**Computed values of density and mean nearest-neighbour distance for crystals that contain nickel**

The following table contains density and mean nearest-neighbour distance for 11 crystals that contain nickel. The values were calculated with VASP at the PBE level. Mean atomic masses are obtained from the formulas alone and were not calculated.

\begin{tabular}{lrrrr}
\hline
crystal & structure & density (g/cm³) & mean atomic mass (u) & mean nearest-neighbour distance (Å) \\
\hline
K2NiF4 & I4/mmm & 3.233 & 30.41 & 2.21 \\
Ga2NiO4 & R3m & 5.862 & 37.45 & 1.96 \\
KNiS2 & C2/c & 2.838 & 40.48 & 2.44 \\
Co2Ni2Si7Sn & Fmm2 & 5.451 & 45.88 & 2.33 \\
AlNi12Si2Ge & I4/mmm & 8.054 & 53.76 & 2.47 \\
Ni3HgO4 & Pm-3n & 8.571 & 55.08 & 2.02 \\
TiAl2Ni2W & Imm2 & 8.256 & 67.18 & 2.54 \\
YNi2 & cubic Laves & 7.385 & 68.76 & 2.69 \\
NiAg2Sn & P4/nmm & 9.532 & 98.29 & 2.74 \\
Ni2AuSn & F-43m & 11.764 & 108.27 & 2.71 \\
CsNiAs2Te7 & C2 & 5.153 & 112.24 & 2.78 \\
\hline
\end{tabular}

Where the mean atomic mass is higher, the mean nearest-neighbour distance is, as a rule, larger too. This tendency is not followed by Ni3HgO4 and KNiS2. Although Ni3HgO4 has the higher mean atomic mass (55.08 u against 40.48 u), its mean nearest-neighbour distance is smaller (2.02 Å against 2.44 Å). Of all entries, the mean nearest-neighbour distance is largest for CsNiAs2Te7 (2.78 Å) and smallest for Ga2NiO4 (1.96 Å).